**Change in volume per atom and distance to the site's neighbours of point defects in crystals that contain tellurium**

I ran rev-vdW-DF2 calculations in VASP for 10 point defects in crystals that contain tellurium. The table gives their change in volume per atom and distance to the site's neighbours.

```
crystal	crystal structure	defect	change in volume (%)	mean distance to neighbours (Å)
ScGe2SbTe5	P3m1	20% Bi	1.0	2.963
Te	P3_121	3.7% I	2.0	3.111
W2TeSe3	P3m1	16.7% Cl	-0.9	2.614
W2Te2SeS	P3m1	12.5% Sb	-0.8	2.793
Mo2Te3Se	P2_1/m	16.7% As	-5.2	2.531
Ge2Sb2Te5	P-3m1	12.5% Hf	-0.6	2.912
GeBiSbTe4	R3m	Ga-doped, cell of 28 atoms	-0.5	2.854
Sb2Te3	R-3m	4.76% Si	-2.2	2.748
MoTeSe	P-6m2	25% As, +1% biaxial strain in the (0001) plane	-3.3	2.513
Mo4Te6SeS	Pm	Bi-doped, cell of 24 atoms	5.7	3.056
```

Te with 3.7% I has the largest distance to the site's neighbours in the table, at 3.111 Å. MoTeSe with 25% As has the smallest, at 2.513 Å. Crystals with a larger distance to the site's neighbours mostly have a larger change in volume per atom as well. It is a tendency, not a strict rule. Compare Te with 3.7% I with Bi-doped Mo4Te6SeS. Te with 3.7% I has the larger distance to the site's neighbours of the two, 3.111 Å against 3.056 Å. Its change in volume per atom is still smaller, 2.0 % against 5.7 %. The mean distance to the site's neighbours is 2.701 Å for the 5 crystals that contain selenium. It is 2.918 Å for all others.